Below are 12 point defects in crystals that contain oxygen. Their maximum gap near the Fermi level and change in volume per atom come from PBEsol calculations carried out in the unnamed plane-wave code.

```
crystal     crystal structure                                                               defect  max. gap near the Fermi level (eV)  change in volume (%)
AuPO4                    C2/c                                                             12.5% Se                                1.87                13.364
La2Ti2O7               Cmc2_1                                                             7.14% As                                0.32                13.249
CaSnO3                    R-3                                           Se-doped, cell of 40 atoms                                2.24                 3.402
BaNiO3                 P6_3mc                                           Ag-doped, cell of 30 atoms                                0.42                 2.920
ZrSiO4                 I4_1/a                                           Sb-doped, cell of 48 atoms                                2.29                 2.903
SnO2                 P4_2/mnm                                           Te-doped, cell of 24 atoms                                0.86                 2.393
SrHfTiPbO6               Pmm2                                                              8.33% F                                2.89                 2.006
AlGaO3                     Cc                                            N-doped, cell of 40 atoms                                2.36                 0.864
Cu2O                 P4_2/nnm  Mn-doped, −1.5% biaxial strain in the (001) plane, cell of 24 atoms                                0.24                 0.728
TiO2                     Imma                       2.78% N, +3% biaxial strain in the (100) plane                                1.16                 0.357
LaRhO3                   Pnma                                                               25% Sr                                0.48                -0.646
Bi2O3                    P31c                                                             6.25% Cd                                1.61                -1.403
```

SrHfTiPbO6 with 8.33% F has the largest maximum gap near the Fermi level in the table, 2.89 eV, and Mn-doped Cu2O the smallest, 0.24 eV. The maximum gap near the Fermi level and the change in volume per atom vary here without a clear connection.